On the density of states near the Fermi level, net spin moment per atom and degree of spin polarisation near the Fermi level of crystals that contain zinc

This table holds calculated density of states near the Fermi level, net spin moment per atom and degree of spin polarisation near the Fermi level for 7 crystals that contain zinc, obtained with PBEsol in VASP 6.6.1.

| crystal | DOS within 0.2 eV of the Fermi level (states/eV per atom) | net moment per atom (μB) | degree of spin polarisation (%) |
|---|---|---|---|
| EuZn2SbP (P3m1) | 0.6 | 1.39 | 89 |
| Zn2CdCuO4 (P3m1) | 0.5 | 0.03 | 25 |
| EuZn2BiP (P3m1) | 0.4 | 1.40 | 76 |
| Mg2ZnCoO4 (P4mm) | 0.5 | 0.36 | 87 |
| NdZn2Si2 (I4/mmm) | 1.5 | 0.72 | 70 |
| Zn4CdFeAu2 (R-3m) | 0.5 | 0.29 | 50 |
| EuZn2AsP (P3m1) | 0.7 | 1.40 | 94 |

On the whole, the degree of spin polarisation near the Fermi level rose with the net spin moment per atom, though not in every case. One exception was EuZn2BiP: its net spin moment per atom was larger than that of EuZn2SbP (1.40 μB against 1.39 μB), yet its degree of spin polarisation near the Fermi level was lower (76 % against 89 %).